For 10 films with (110) faces, the electron affinity and minimum direct gap shown below come from calculations with PBE, run in PySCF 2.15.1. The atoms sit where a prior relaxation with PBEsol placed them.

```
crystal,crystal structure,film,electron affinity (eV),minimum direct gap (eV)
AlN(110),zinc blende,6.2 Å,3.12,2.83
ZnSe(110),zinc blende,4.0 Å,3.04,2.63
InP(110),zinc blende,4.2 Å,3.61,1.94
PbSe(110),rock salt,4.4 Å,3.21,1.74
CdTe(110),zinc blende,7.0 Å,3.56,1.63
SnS2(110),I-42d,10.2 Å,4.99,1.53
CdSe(110),zinc blende,10.7 Å,4.22,1.35
GaSb(110),zinc blende,8.6 Å,3.89,1.04
InAs(110),–,"9 Å, As at the surface",4.00,0.88
Pb3TeSeS(110),I4mm,9.3 Å,3.66,0.74
```

Where the minimum direct gap is larger, the electron affinity is mostly smaller. The tendency has exceptions, among them SnS2(110) and Pb3TeSeS(110). Although the minimum direct gap of SnS2(110) is larger, at 1.53 eV against 0.74 eV, its electron affinity is larger: 4.99 eV against 3.66 eV. SnS2(110) tops the list for electron affinity with 4.99 eV, while ZnSe(110) comes last with 3.04 eV.